### Longitudinal speed of sound, elastic constant C11, Poisson's ratio and density of crystals with the rock-salt structure

This entry covers 11 crystals with the rock-salt structure. Their longitudinal speed of sound, elastic constant C11, Poisson's ratio and density were calculated with RPBE, using VASP.

```json
[
  {"crystal": "GeTe", "longitudinal speed of sound (km/s)": 4.01, "C11 (GPa)": 133.59, "Poisson's ratio": 0.1659, "density (g/cm³)": 5.94},
  {"crystal": "ZrN", "longitudinal speed of sound (km/s)": 7.76, "C11 (GPa)": 501.49, "Poisson's ratio": 0.2521, "density (g/cm³)": 7.09},
  {"crystal": "HfN", "longitudinal speed of sound (km/s)": 5.82, "C11 (GPa)": 555.91, "Poisson's ratio": 0.2581, "density (g/cm³)": 13.48},
  {"crystal": "ScN", "longitudinal speed of sound (km/s)": 9.58, "C11 (GPa)": 354.81, "Poisson's ratio": 0.1899, "density (g/cm³)": 4.15},
  {"crystal": "SnTe", "longitudinal speed of sound (km/s)": 3.44, "C11 (GPa)": 102.89, "Poisson's ratio": 0.2150, "density (g/cm³)": 6.02},
  {"crystal": "PbS", "longitudinal speed of sound (km/s)": 3.51, "C11 (GPa)": 113.76, "Poisson's ratio": 0.2525, "density (g/cm³)": 7.13},
  {"crystal": "TiN", "longitudinal speed of sound (km/s)": 9.74, "C11 (GPa)": 541.78, "Poisson's ratio": 0.2298, "density (g/cm³)": 5.26},
  {"crystal": "PbTe", "longitudinal speed of sound (km/s)": 2.92, "C11 (GPa)": 92.43, "Poisson's ratio": 0.2365, "density (g/cm³)": 7.59},
  {"crystal": "AlN", "longitudinal speed of sound (km/s)": 11.41, "C11 (GPa)": 400.99, "Poisson's ratio": 0.1686, "density (g/cm³)": 3.97},
  {"crystal": "YS", "longitudinal speed of sound (km/s)": 5.53, "C11 (GPa)": 211.71, "Poisson's ratio": 0.2974, "density (g/cm³)": 4.65},
  {"crystal": "CrN", "longitudinal speed of sound (km/s)": 7.80, "C11 (GPa)": 376.11, "Poisson's ratio": 0.2638, "density (g/cm³)": 5.93}
]
```

In this table, the density tends to be lower where the longitudinal speed of sound is higher. HfN and SnTe do not fit the tendency. The longitudinal speed of sound is 5.82 km/s for HfN and 3.44 km/s for SnTe. The density is 13.48 g/cm³ for HfN and 6.02 g/cm³ for SnTe, so the density of HfN is higher. The highest density here is 13.48 g/cm³, for HfN. The lowest is 3.97 g/cm³, for AlN. Along GeTe 5.94 g/cm³, SnTe 6.02 g/cm³, PbTe 7.59 g/cm³, only one element changes, each time to the next one down its group. The density grows with each step. RPBE usually gives volumes slightly larger than measured. Densities therefore come out slightly too low.